Results for crystals of two elements: volume per atom, band gap and maximum zone-centre phonon frequency without LO shift

The following table holds calculated volume per atom, band gap and maximum zone-centre phonon frequency without LO shift for 15 crystals of two elements. The calculations used PBE+D3(BJ) and were run in the unnamed code.

```
crystal           volume per atom (Å³)  band gap (eV)  max. phonon at Γ, no LO shift (cm⁻¹)
MgSe2 (I4/mmm)                    20.9            0.0                                 210.3
CaSe2 (I4/mmm)                    25.2            0.2                                 248.7
SrSe2 (I4/mmm)                    28.5            0.6                                 253.6
BaSe2 (I4/mmm)                    31.9            1.0                                 267.5
Mo4Te3 (R-3m)                     19.0            0.0                                 304.8
PtP2 (P-3m1)                      14.5            0.0                                 317.6
Sb2S3 (Pnma)                      23.5            1.2                                 324.7
MoSe2 (R3m)                       19.7            0.7                                 346.1
GaS (P6_3mc)                      21.5            1.5                                 357.8
PbO (P4/nmm)                      20.3            1.3                                 395.4
TiS3 (P2_1/m)                     17.8            0.2                                 535.5
HfO2 (CdI2 type)                  14.1            4.5                                 548.5
ZnO (P4/nmm)                      13.5            0.0                                 555.0
MgO (P4/nmm)                      14.9            1.8                                 653.2
Nb2O5 (P2_1/m)                    12.9            2.7                                 971.2
```

As a tendency, the volume per atom is smaller in those crystals whose maximum zone-centre phonon frequency without LO shift is higher. GaS and Mo4Te3 depart from this pattern. The maximum zone-centre phonon frequency without LO shift is higher for GaS (357.8 cm⁻¹) than for Mo4Te3 (304.8 cm⁻¹), yet the volume per atom of GaS, at 21.5 Å³, is larger than the 19.0 Å³ found for Mo4Te3. For MgSe2 210.3 cm⁻¹, CaSe2 248.7 cm⁻¹, SrSe2 253.6 cm⁻¹, BaSe2 267.5 cm⁻¹, the maximum zone-centre phonon frequency without LO shift increases each time the changing element is replaced by the one below it in the group. No crystal here exceeds Nb2O5 in maximum zone-centre phonon frequency without LO shift, and none falls below MgSe2. The mean maximum zone-centre phonon frequency without LO shift is 624.7 cm⁻¹ for the 5 crystals that contain oxygen and 316.7 cm⁻¹ for the others.